# Crystals that contain copper: formation energy and Young's modulus

For 19 crystals that contain copper, the table gives the formation energy and Young's modulus as calculated with PET-OMat-S using UPET.

```
crystal      structure  formation energy (eV/atom)  Young's modulus (GPa)
Mn6FeCu           Pm-3                       0.074                 210.15
Fe5Co6CuPt2       P4mm                      −0.044                 180.92
In5Cu3              Pm                       0.073                  25.40
AlGaCu2Te4         I-4                      −0.314                  58.86
Cu7Ag2Pt3        P-4m2                      −0.072                 131.73
Co2CuAg3Sn2       Amm2                       0.194                  57.28
CoNi2Cu6Pt3       Pmm2                      −0.054                 176.77
Ni2CuAg           Amm2                       0.183                 111.94
CuAgPdSn          P2_1                      −0.179                  78.37
Al2CuIr         P6_3mc                      −0.535                 127.45
InCuSe2           C2/m                      −0.271                  52.80
Al4Co2CuRu      I4/mmm                      −0.539                 224.71
Cu3Ru             C2/m                       0.198                 163.40
Ti2CoCu           P4mm                      −0.156                 155.61
Al2CoCu         Pmc2_1                      −0.315                 131.62
Al4NiCu3          Pmmm                      −0.307                  82.20
Ti3Ga2Cu3B        Amm2                      −0.163                  81.66
Ti4CoNiCu2      P2_1/m                      −0.199                 152.44
K3Na3Cu6As4         Cm                      −0.281                  28.40
```

The Young's modulus does not follow the formation energy in any clear way here. Averaged over the 5 crystals that contain aluminium, the formation energy is −0.402 eV/atom, against −0.050 eV/atom for the rest.